Values of band gap and mean nearest-neighbour distance in crystals of space group Cm that contain nitrogen

For 13 crystals of space group Cm that contain nitrogen, the band gap and mean nearest-neighbour distance were calculated with AM05 in SIESTA and are given below.

```
crystal      band gap (eV)  mean nearest-neighbour distance (Å)
Ga3InSbN3             0.00                                2.032
Hf2SiGe3N8            1.04                                1.947
AlGa3In2N6            0.66                                1.959
YSc3GaInN6            1.05                                2.202
ScAlGa3InN6           1.73                                1.958
In4As2PN              0.00                                2.404
AlGa2N3               2.59                                1.921
Sc2AlGaN4             0.91                                2.112
AlGa3As3N             0.00                                2.204
Al2In3BN6             1.10                                1.853
Sc2AlGa3N6            2.44                                1.960
Al6GaAs6N             0.61                                2.308
Zr2SiGe3N8            0.89                                1.947
```

Band gap and mean nearest-neighbour distance mostly move in opposite directions in this set. Compare YSc3GaInN6 and AlGa3In2N6: band gap 1.05 eV and 0.66 eV, mean nearest-neighbour distance 2.202 Å and 1.959 Å. Despite the larger band gap, YSc3GaInN6 has the larger mean nearest-neighbour distance. Sc2AlGa3N6 versus Hf2SiGe3N8 is a further counterexample: the band gap is larger for Sc2AlGa3N6 (2.44 eV against 1.04 eV), whereas the mean nearest-neighbour distance is larger for Sc2AlGa3N6 (1.960 Å against 1.947 Å). In4As2PN has the largest mean nearest-neighbour distance in the table (2.404 Å), and Al2In3BN6 has the smallest mean nearest-neighbour distance (1.853 Å).